The minimum direct gap and density shown below were computed for 8 crystals that contain hafnium using SCAN in VASP.

| crystal | structure | minimum direct gap (eV) | density (g/cm³) |
|---|---|---|---|
| Mg4HfSiO8 | F-43m | 5.276 | 4.962 |
| HfO2 | Pca2_1 | 5.136 | 10.713 |
| ZrHfO4 | R-3m | 4.116 | 8.603 |
| BaSrZrHfO6 | F-43m | 3.970 | 6.870 |
| KHf2BiO6 | Pmm2 | 3.790 | 8.404 |
| BaHfSb2O8 | P-3m1 | 3.061 | 5.394 |
| Hf3N4 | Fd-3m | 1.394 | 10.845 |
| SrHf2CdO6 | Fm-3m | 0.263 | 8.036 |

Among these crystals, Mg4HfSiO8 has the largest minimum direct gap, at 5.276 eV, while SrHf2CdO6 has the smallest, at 0.263 eV. There is no evident connection here between the density and the minimum direct gap. Although the density of HfO2 (10.713 g/cm³) is close to that of Hf3N4 (10.845 g/cm³), the minimum direct gap is quite different: 5.136 eV for HfO2 against 1.394 eV for Hf3N4.